# Table of density, minimum optical phonon frequency, shear modulus and longitudinal speed of sound for crystals of four elements

Listed here are the density, minimum optical phonon frequency, shear modulus and longitudinal speed of sound of 21 crystals of four elements. All values were obtained from PET-OMat-S calculations run in UPET.

| crystal | structure | density (g/cm³) | min. optical phonon at Γ (cm⁻¹) | shear modulus (GPa) | longitudinal speed of sound (km/s) |
|---|---|---|---|---|---|
| Sc2AlInN4 | Cmmm | 5.35 | 125.29 | 131.7 | 8.300 |
| Nb3AlC2N2 | Cm | 6.72 | 127.74 | 108.2 | 7.608 |
| Mg2GeSnN4 | Pc | 4.65 | 121.08 | 72.7 | 6.955 |
| YSc2In3N6 | C2 | 6.55 | 112.67 | 94.8 | 6.656 |
| Co3NiSi3Ge | R3 | 7.17 | 156.52 | 89.7 | 6.578 |
| TiCoRu3Si10 | R3m | 5.09 | 59.35 | 47.7 | 6.444 |
| BaHfAl2O6 | R3 | 6.71 | 150.93 | 84.2 | 6.146 |
| FeCuBC | Amm2 | 6.97 | 172.22 | 60.3 | 5.876 |
| NbAlRhRu | P4mm | 9.03 | 125.25 | 72.3 | 5.781 |
| ZrInFeCo | F-43m | 8.67 | 190.00 | 83.9 | 5.416 |
| MnFeNi5Pt | Pmmm | 10.47 | 117.15 | 91.5 | 5.359 |
| Fe2Co3Ni2Pt | Pmmm | 10.66 | 114.15 | 90.9 | 5.314 |
| AlInAsP | Pmm2 | 4.14 | 79.15 | 34.4 | 5.133 |
| Co2Pt2SiGe3 | Pm | 10.66 | 75.28 | 69.2 | 4.812 |
| Fe3CoNi5Pt3 | Pmm2 | 12.35 | 78.17 | 92.4 | 4.671 |
| AlIn6As5N2 | Cm | 5.49 | 40.16 | 29.8 | 4.279 |
| ZrCu2PbS4 | Pm | 5.65 | 36.31 | 30.3 | 4.213 |
| Ni2Pt4SiGe2 | Amm2 | 13.62 | 52.76 | 46.5 | 4.146 |
| GaIn2Sb2As | Imm2 | 5.36 | 41.83 | 22.6 | 3.675 |
| Mg2ZnHg2Te5 | Cm | 5.58 | 23.15 | 13.8 | 3.096 |
| HfSiGe2O8 | C2 | 3.70 | 50.44 | 19.0 | 3.069 |

On the whole, longitudinal speed of sound increases along with shear modulus: where the shear modulus is higher, the longitudinal speed of sound is usually higher too. An exception is found for Fe3CoNi5Pt3 and TiCoRu3Si10: Fe3CoNi5Pt3 has the higher shear modulus of the two (92.4 GPa against 47.7 GPa), yet its longitudinal speed of sound is lower (4.671 km/s against 6.444 km/s).

In terms of shear modulus, Sc2AlInN4 comes out on top with 131.7 GPa, and Mg2ZnHg2Te5 at the bottom with 13.8 GPa. When only the 3 crystals that contain arsenic are considered, the mean shear modulus is 28.9 GPa. The rest average 72.2 GPa.